## Calculated lattice parameter b and mean nearest-neighbour distance for crystals of space group Pbca that contain oxygen

This entry collects lattice parameter b and mean nearest-neighbour distance of 7 crystals of space group Pbca that contain oxygen, each obtained with r2SCAN+SOC in the unnamed code.

```
crystal   b (Å)  mean nearest-neighbour distance (Å)
ZrO2     9.9847                               2.0572
SnO2     9.6314                               2.0447
HfO2     9.8521                               2.0446
LaTaO4   7.9565                               2.0331
TiO2     9.1879                               1.8778
GeO2     8.7869                               1.8690
SiO2     8.2756                               1.7541
```

The mean nearest-neighbour distances span 1.7541 Å (SiO2) to 2.0572 Å (ZrO2). As a rule, though not strictly, lattice parameters b and mean nearest-neighbour distances rise together in this table. The tendency does not hold for GeO2 and LaTaO4. With a larger lattice parameter b (8.7869 Å against 7.9565 Å), GeO2 still has a smaller mean nearest-neighbour distance (1.8690 Å against 2.0331 Å).